The table below lists 15 crystals of space group R3 with their longitudinal speed of sound and shear modulus, all calculated with PBEsol in VASP 6.6.1.

```
crystal        longitudinal speed of sound (km/s)  shear modulus (GPa)
Ag3SBr                                        3.3                 13.5
TiPbBi2O6                                     3.6                 17.6
MgHf2ZnO6                                     5.6                 63.1
BaSr2Al3Si3H3                                 5.6                 42.2
AlGa2InS6                                     5.6                 32.2
ScGa2BiO6                                     5.8                 65.5
Al2GaInS6                                     6.2                 42.1
Co3IrSi3Ge                                    6.2                 98.5
Y3GaO6                                        6.5                 61.2
MgCdGeSnO6                                    6.8                 87.1
Y3AlO6                                        6.9                 70.7
Ca2TiSnO6                                     7.0                 59.2
Al3BiO6                                       7.0                 96.7
SiBPN4                                       11.4                 87.5
B6PN5                                        14.5                295.8
```

Crystals with a higher shear modulus mostly have a higher longitudinal speed of sound as well, although this is a tendency rather than a strict rule. Not every pair follows this. Although Co3IrSi3Ge has a higher shear modulus than Ca2TiSnO6 (98.5 GPa against 59.2 GPa), its longitudinal speed of sound is lower (6.2 km/s against 7.0 km/s). Although MgCdGeSnO6 and SiBPN4 share nearly the same shear modulus, 87.1 GPa and 87.5 GPa, they differ clearly in longitudinal speed of sound, which is 6.8 km/s for MgCdGeSnO6 and 11.4 km/s for SiBPN4.